For this comparison I took 16 films with (110) faces and calculated their ionisation energy and mean nearest-neighbour distance with r2SCAN, using the unnamed plane-wave code.

| crystal | crystal structure | film | ionisation energy (eV) | mean nearest-neighbour distance (Å) |
|---|---|---|---|---|
| LiMgBi(110) | half-Heusler | 6.9 Å | 3.29 | 2.74 |
| Rb2Se(110) | antifluorite | 11.5 Å | 3.44 | 3.41 |
| CdPb4Te5(110) | I4/m | 14.2 Å | 4.67 | 3.00 |
| Ga2GeTe(110) | I-42d | 8.4 Å | 4.85 | 2.50 |
| In2SbAs(110) | I-42d | 11.2 Å | 4.91 | 2.68 |
| In5Sb3P2(110) | – | 12 Å, P at the surface | 5.01 | 2.70 |
| InAs(110) | zinc blende | 6.5 Å | 5.13 | 2.63 |
| CdGeAs2(110) | – | 8 Å, As at the surface | 5.19 | 2.46 |
| AlGaInP3(110) | C222_1 | 15.9 Å | 5.20 | 2.38 |
| GaAlSb2(110) | I-42d | 4.3 Å | 5.21 | 2.61 |
| Ba2FeBiO6(110) | Fm-3m | 5.8 Å | 5.49 | 2.00 |
| ZnBeTe2(110) | I-42d | 6.2 Å | 5.62 | 2.44 |
| AlN(110) | zinc blende | 12.4 Å | 5.82 | 1.85 |
| Ti3Pb2O8(110) | C2/m | 5.3 Å | 5.84 | 1.92 |
| YPO4(110) | I4_1/amd | 7.3 Å | 7.62 | 1.67 |
| Mg2As2O7(110) | C2/m | 5.2 Å | 8.02 | 1.74 |

Crystals with a higher ionisation energy mostly turn out to have a smaller mean nearest-neighbour distance. The tendency does not hold for In5Sb3P2(110) compared with Ga2GeTe(110). Although the ionisation energy of In5Sb3P2(110) is higher (5.01 eV against 4.85 eV), its mean nearest-neighbour distance, 2.70 Å, is larger than the 2.50 Å of Ga2GeTe(110). Of all the crystals in the table, Rb2Se(110) has the largest mean nearest-neighbour distance, 3.41 Å. The smallest mean nearest-neighbour distance, 1.67 Å, belongs to YPO4(110).